## Mean nearest-neighbour distance, elastic constant C13, elastic constant C11 and Poisson's ratio for a set of crystals that contain carbon

Using PET-OMAD-S in UPET 0.3.1, I worked out the mean nearest-neighbour distance, elastic constant C13, elastic constant C11 and Poisson's ratio for 11 crystals that contain carbon, and these calculated values make up the table below.

\begin{tabular}{lrrrr}
\hline
crystal & mean nearest-neighbour distance (Å) & C13 (GPa) & C11 (GPa) & Poisson's ratio \\
\hline
Si7C (P3m1) & 2.18 & 53.91 & 163 & 0.26 \\
ZrHfC (R3m) & 2.26 & 63.43 & 250 & 0.36 \\
ZnCO3 (R-3c) & 1.45 & 72.71 & 257 & 0.30 \\
Zr3CN (R3m) & 2.26 & 86.16 & 299 & 0.27 \\
TaNbSi2C4 (P3m1) & 1.95 & 139.17 & 335 & 0.34 \\
CO2 (P4\_32\_12) & 1.37 & 61.09 & 354 & 0.11 \\
TaNbC (P3m1) & 2.18 & 131.96 & 385 & 0.31 \\
ZrHf2C3 (P-3m1) & 2.31 & 139.63 & 421 & 0.22 \\
ZrNb2CN2 (P3m1) & 2.21 & 208.99 & 433 & 0.29 \\
Ti2WCN2 (P3m1) & 2.11 & 209.04 & 458 & 0.28 \\
Hf4TaC5 (R-3m) & 2.28 & 151.84 & 462 & 0.22 \\
\hline
\end{tabular}

The data suggest that the elastic constant C11 tends to increase with the elastic constant C13, even if not every crystal follows this. ZnCO3 goes against this. Its elastic constant C13 is higher than that of CO2 (72.71 GPa against 61.09 GPa), yet its elastic constant C11 is lower (257 GPa against 354 GPa). Of the crystals in the table, Hf4TaC5 has the highest elastic constant C11 (462 GPa) and Si7C has the lowest elastic constant C11 (163 GPa).